**Point defects in crystals that contain oxygen compared by maximum atomic spin moment and maximum gap near the Fermi level**

The table below lists the maximum atomic spin moment and maximum gap near the Fermi level of 9 point defects in crystals that contain oxygen, all calculated with PBEsol in VASP.

```
crystal	crystal structure	defect	max. spin moment of an atom (μB)	max. gap near the Fermi level (eV)
Al3GaO6	Cm	close pair of N dopants, cell of 30 atoms	0.610	2.8
K2TaSbO6	Fm-3m	far pair of N dopants, cell of 40 atoms	0.505	1.6
Hf2FeNiO6	R3	12.5% Ga	3.772	1.0
ZnO	P4_2/mnm	N-doped, +3% biaxial strain in the (001) plane, cell of 32 atoms	0.246	0.4
TiSiN2O	Cc	25% Cl	0.440	2.2
Si3GeO8	P-4	As-doped, cell of 24 atoms	0.389	1.7
SrTiGeO5	P2_1/c	V-doped, cell of 32 atoms	0.552	2.8
SiO2	P4_12_12	12.5% B	0.191	5.4
ZrO2	P4_2/nmc	Ta-doped, cell of 24 atoms	0.532	3.8
```

Knowing the maximum gap near the Fermi level of a crystal here tells us little about its maximum atomic spin moment. Of all the crystals in the table, SiO2 with 12.5% B has the largest maximum gap near the Fermi level, at 5.4 eV, and N-doped ZnO has the smallest, at 0.4 eV.